**Table: volume per atom, band gap and formation energy of crystals that contain rubidium**

Below are 12 crystals that contain rubidium. For each one, the table gives volume per atom, band gap and formation energy. The values come from PBE calculations in Quantum ESPRESSO.

```
crystal               volume per atom (Å³)  band gap (eV)  formation energy (eV/atom)
RbKNb2O6 (P4mm)                       16.3           1.66                       −2.51
Rb2CaZnF6 (P4/mmm)                    16.6           4.68                       −2.99
CsRbGeF6 (P3m1)                       18.9           5.84                       −2.78
Rb2WO4 (spinel)                       20.5           4.42                       −2.14
Rb4CoAuC4 (P-3m1)                     27.1           0.00                        0.18
RbCd3HgAs3 (Pmm2)                     28.2           0.00                       −0.17
Rb2TiCl6 (Fm-3m)                      30.0           2.20                       −1.88
RbKLa2Se4 (C2/m)                      33.8           2.29                       −1.81
RbAu2Br3 (Cmcm)                       34.3           1.38                       −0.64
Rb2S (antifluorite)                   39.6           1.99                       −1.02
RbLaBi (I4/mmm)                       44.5           0.00                       −0.55
Cs3RbBr2Cl2 (I4/mmm)                  45.7           4.43                       −1.93
```

There is a tendency here. A larger band gap mostly means a lower formation energy. The tendency does not hold for RbKLa2Se4 and RbKNb2O6. The band gap is 2.29 eV for RbKLa2Se4 and 1.66 eV for RbKNb2O6. The formation energy is −1.81 eV/atom for RbKLa2Se4 and −2.51 eV/atom for RbKNb2O6, so higher for RbKLa2Se4.

The band gaps here come from PBE. Such gaps are usually smaller than measured ones. Calculations of this kind leave one question open: can all these crystals be made? Some exist only on paper.